Formation energy, volume per atom and band gap on the k-point mesh of crystals of space group R32

Below are formation energy, volume per atom and band gap on the k-point mesh for 12 crystals of space group R32. They come from calculations with PBE+U, carried out in VASP. Zero stands for any gap under 0.1 eV.

```
crystal      formation energy (eV/atom)  volume per atom (Å³)  gap on the k-point mesh (eV)
CaGd3Si8                          −0.34                 20.96                           0.0
Ca7NiIr2O12                       −2.55                 12.73                           0.0
SrV2Bi2O7                         −2.17                 18.86                           1.6
Sr6FeCo3O12                       −2.37                 12.87                           1.6
Ca6FeCo3O12                       −2.46                 11.34                           1.6
NaV3S2O14                         −2.08                 13.38                           1.9
CaCo2C2O7                         −1.93                 14.89                           1.9
Sr7NiPt2O12                       −2.45                 14.67                           2.4
LuFe3B4O12                        −2.58                 10.11                           2.5
LaCr3B4O12                        −2.85                 10.41                           2.9
LuCr3B4O12                        −2.84                  9.97                           3.1
SrFe2Bi2O7                        −1.90                 18.54                           3.2
```

CaGd3Si8 has the largest volume per atom here, at 20.96 Å³, and LuCr3B4O12 the smallest, at 9.97 Å³. Broadly, a higher formation energy comes with a larger volume per atom in this table, although the pattern is not strict. For CaCo2C2O7 and SrV2Bi2O7 the order is different: CaCo2C2O7 has the higher formation energy (−1.93 eV/atom versus −2.17 eV/atom), while its volume per atom (14.89 Å³) is smaller than that of SrV2Bi2O7 (18.86 Å³). Averaged over the 3 crystals that contain boron, the volume per atom is 10.16 Å³. For the rest it is 15.36 Å³.